Values of mean nearest-neighbour distance and surface energy obtained for films that contain aluminium

The table below lists the mean nearest-neighbour distance and surface energy of 9 films that contain aluminium, as calculated with SevenNet-l3i5 in SevenNet 0.13.0.

```
crystal          crystal structure    film  mean nearest-neighbour distance (Å)  surface energy (J/m²)
GaAlN2(11-20)                 P3m1   7.9 Å                               1.8745                    1.9
Ca3Al2GaSb(100)               Imm2   4.3 Å                               2.8914                    0.6
Al2CuRu(110)                P4/mmm   8.6 Å                               2.5322                    1.6
MgAl2(0001)              CdI2 type  21.5 Å                               2.9044                    0.8
Al2CoRh(110)                P4/mmm   4.2 Å                               2.4375                    1.8
NbAlRu2(110)               Heusler   8.7 Å                               2.6092                    2.3
Al3Ir(11-20)                  R-3m   5.8 Å                               2.4976                    1.2
YAl(110)                 CsCl type   7.6 Å                               3.1076                    0.9
TiAl4Cu(010)                  Amm2   3.9 Å                               2.6172                    1.3
```

The mean nearest-neighbour distance ranged from 1.8745 Å for GaAlN2(11-20) to 3.1076 Å for YAl(110). The surface energy and the mean nearest-neighbour distance generally moved in opposite directions: a higher surface energy mostly went with a smaller mean nearest-neighbour distance. This tendency did not hold for NbAlRu2(110) and Al2CoRh(110). Although NbAlRu2(110) had the higher surface energy (2.3 J/m² against 1.8 J/m²), its mean nearest-neighbour distance of 2.6092 Å was larger than the 2.4375 Å of Al2CoRh(110).